We calculated the maximum gap near the Fermi level and maximum atomic spin moment of 8 point defects in crystals that contain gallium with WC, using SIESTA, and list them in the table. Before these calculations, the structures were relaxed with PBE, which is not the method used for the values themselves.

| crystal | crystal structure | defect | max. gap near the Fermi level (eV) | max. spin moment of an atom (μB) |
|---|---|---|---|---|
| Al2Ga3InN6 | P3m1 | N interstitial, cell of 37 atoms | 0.4 | 0.58 |
| GaIn3O6 | R3 | In vacancy (site 2 of 3), cell of 39 atoms | 0.7 | 0.50 |
| Ga2O3 | R-3c | Ga vacancy, cell of 39 atoms | 2.0 | 0.49 |
| GaBiO3 | R3c | 16.7% N | 2.0 | 0.45 |
| ZnGa2O4 | spinel | Zn vacancy, cell of 27 atoms | 2.0 | 0.45 |
| AlGaO3 | R3c | Hg-doped, cell of 40 atoms | 2.6 | 0.14 |
| La3Al2GaO9 | P-3m1 | Al vacancy, cell of 44 atoms | 3.0 | 0.38 |
| ScAlGa2O6 | R3 | Mg-doped, cell of 40 atoms | 3.7 | 0.06 |

The maximum atomic spin moment and the maximum gap near the Fermi level largely run against each other: a larger maximum atomic spin moment usually comes with a smaller maximum gap near the Fermi level. Not every pair fits, however. Compared with Hg-doped AlGaO3, the Al vacancy in La3Al2GaO9 has the larger maximum atomic spin moment, 0.38 μB against 0.14 μB, and still its maximum gap near the Fermi level of 3.0 eV is larger than the 2.6 eV of Hg-doped AlGaO3. The largest maximum atomic spin moment belongs to the N interstitial in Al2Ga3InN6 (0.58 μB) and the smallest to Mg-doped ScAlGa2O6 (0.06 μB).